We calculated the surface energy and mean nearest-neighbour distance of 16 films with (010) faces using PET-OMat-S as implemented in UPET, and the results are collected in the following table.

```
crystal         crystal structure    film  surface energy (J/m²)  mean nearest-neighbour distance (Å)
CaSb2(010)                 P2_1/m   6.4 Å                   0.61                               3.0764
InAlSb2(010)                   Cm   8.6 Å                   0.26                               2.8603
NbMo(010)                    Cmmm  18.4 Å                   2.38                               2.7565
IrBi2(010)                 P2_1/c  13.6 Å                   0.63                               2.7163
TiMo(010)                    Cmmm  16.4 Å                   1.95                               2.6658
Al2Cu(010)                   Cmcm  17.5 Å                   1.09                               2.6622
ZrHfSi2(010)               P2_1/m   5.7 Å                   1.79                               2.5558
Al5FeCu4(010)                C2/m   6.0 Å                   1.40                               2.4770
AlTlAsP(010)                   Pm  10.4 Å                   0.42                               2.4603
FeCo(010)                    Imma   4.0 Å                   2.31                               2.3708
Ru2AsP(010)                Pmc2_1  12.9 Å                   1.85                               2.2956
TaNbC2(010)                  R-3m   9.4 Å                   2.82                               2.1736
TaNbVC3(010)                 Imm2   8.7 Å                   1.06                               2.1096
Sr2CN2Cl2(010)               C2/m  10.6 Å                   0.42                               2.1044
GeSnO4(010)                  Cmmm   9.8 Å                   1.02                               1.9571
Si2N2O(010)                Cmc2_1   5.5 Å                   2.03                               1.6413
```

The surface energy ranges from 0.26 J/m² for InAlSb2(010) to 2.82 J/m² for TaNbC2(010). Comparing the mean nearest-neighbour distance with the surface energy, we find no clear trend in this table. IrBi2(010) and TiMo(010) are almost equal in mean nearest-neighbour distance, at 2.7163 Å and 2.6658 Å, but their surface energies of 0.63 J/m² and 1.95 J/m² are clearly distinct.